### Effective hole mass, density, minimum direct gap and mean nearest-neighbour distance across a set of crystals that contain molybdenum

In the unnamed code, with r2SCAN+D3(BJ), the effective hole mass, density, minimum direct gap and mean nearest-neighbour distance were calculated for 6 crystals that contain molybdenum, and the table reports the results.

| crystal | hole mass (mₑ) | density (g/cm³) | minimum direct gap (eV) | mean nearest-neighbour distance (Å) |
|---|---|---|---|---|
| Ba3MoO6 (C2/m) | 1.83 | 6.01 | 2.77 | 2.14 |
| WMoTe2S2 (Cm) | 1.35 | 7.49 | 1.09 | 2.50 |
| Mo2TeS3 (Pmn2_1) | 0.94 | 5.81 | 1.33 | 2.45 |
| Mo4Se7S (Pm) | 0.90 | 6.65 | 1.31 | 2.49 |
| NbReMoS6 (Cm) | 0.84 | 5.78 | 1.09 | 2.40 |
| WMo3S8 (Imm2) | 0.71 | 5.62 | 1.65 | 2.40 |

Of all entries, Ba3MoO6 shows the largest effective hole mass and WMo3S8 the smallest, with 1.83 mₑ and 0.71 mₑ respectively. Where the density is higher, the effective hole mass is usually larger too. An exception is WMoTe2S2 against Ba3MoO6: WMoTe2S2 has the higher density of the two (7.49 g/cm³ against 6.01 g/cm³), yet its effective hole mass of 1.35 mₑ is smaller than that of Ba3MoO6 (1.83 mₑ).